The density of states near the Fermi level and change in volume per atom of 14 point defects in crystals that contain zinc were computed in the unnamed code at the PBE level and are listed here.

| crystal | crystal structure | defect | DOS within 0.4 eV of the Fermi level (states/eV per atom) | change in volume (%) |
|---|---|---|---|---|
| BaZnCuAs2 | I-4m2 | 20% Ni | 0.412 | −1.00 |
| LiZnFe2As2 | P4mm | Cu-doped, cell of 24 atoms | 0.620 | −0.83 |
| Zn2Cu5 | R-3m | 25% Mn | 0.384 | −0.65 |
| Na6ZnSn2 | C2/m | 12.5% Sb | 0.188 | −0.45 |
| Zn2CdSb2P4 | P-42m | Ga-doped, cell of 36 atoms | 0.237 | −0.28 |
| ZnAgPt2 | P4/mmm | Mg-doped, cell of 32 atoms | 0.344 | −0.24 |
| Zn3Sn | Pmmn | 4.17% Ga | 0.359 | 0.58 |
| Zn2Al5 | C2/m | Sn-doped, +1.5% biaxial strain in the (001) plane, cell of 35 atoms | 0.369 | 0.70 |
| Mg2ZnAg | Heusler | Cd-doped, cell of 32 atoms | 0.307 | 0.86 |
| Zn2NiCu | Pmmm | Pd-doped, −2.4% biaxial strain in the (010) plane, cell of 32 atoms | 0.375 | 1.19 |
| Zn2NiPd | Pmmm | Cd-doped, cell of 32 atoms | 0.344 | 1.50 |
| ZnNiSe2 | R-3m | In-doped, −1.6% biaxial strain in the (0001) plane, cell of 28 atoms | 0.595 | 1.78 |
| ZnNiSn2 | P-3m1 | 25% Ag, −2% biaxial strain in the (0001) plane | 0.407 | 2.05 |
| Ca3ZnCu2O6 | P2/m | 16.7% N | 0.240 | 9.57 |

The highest density of states near the Fermi level in the table belongs to Cu-doped LiZnFe2As2, at 0.620 states/eV per atom, and the lowest to Na6ZnSn2 with 12.5% Sb, at 0.188 states/eV per atom. The density of states near the Fermi level and the change in volume per atom vary here without an evident connection. The density of states near the Fermi level barely differs between Ga-doped Zn2CdSb2P4 (0.237 states/eV per atom) and Ca3ZnCu2O6 with 16.7% N (0.240 states/eV per atom), while the change in volume per atom does: −0.28 % against 9.57 %.